Calculated formation energy and volume per atom for crystals that contain indium

Calculations with PET-OMAD-S in UPET give the formation energy and volume per atom of the 8 crystals that contain indium shown in the table. The mean atomic mass follows from the formula alone and is not computed.

```
crystal            mean atomic mass (u)  formation energy (eV/atom)  volume per atom (Å³)
AlGaIn2Sb3As (Pm)                  95.8                      −0.113                 30.01
In2Au2Te3S (C2)                   129.8                      −0.176                 29.59
Ga5In3As8 (Amm2)                   80.8                      −0.253                 24.72
AlIn4P5 (Cm)                       64.1                      −0.270                 24.29
Hf4InAg (C2/m)                    156.1                      −0.152                 20.80
YGaInN3 (Imm2)                     52.6                      −0.565                 12.19
Sc4GaIn2N7 (I4mm)                  41.2                      −1.127                 11.38
ScAl2InN4 (R-3m)                   33.7                      −1.080                 10.05
```

Of all entries, AlGaIn2Sb3As has the highest formation energy (−0.113 eV/atom) and Sc4GaIn2N7 the lowest (−1.127 eV/atom). In general, the higher the mean atomic mass, the higher the formation energy, although the trend is not strict.

An exception: In2Au2Te3S has a higher mean atomic mass than AlGaIn2Sb3As (129.8 u and 95.8 u), but the formation energy of In2Au2Te3S, −0.176 eV/atom, is lower than that of AlGaIn2Sb3As, −0.113 eV/atom. Split the table into the 3 crystals that contain nitrogen and the rest. The mean formation energy is −0.924 eV/atom for the first group and −0.193 eV/atom for the second.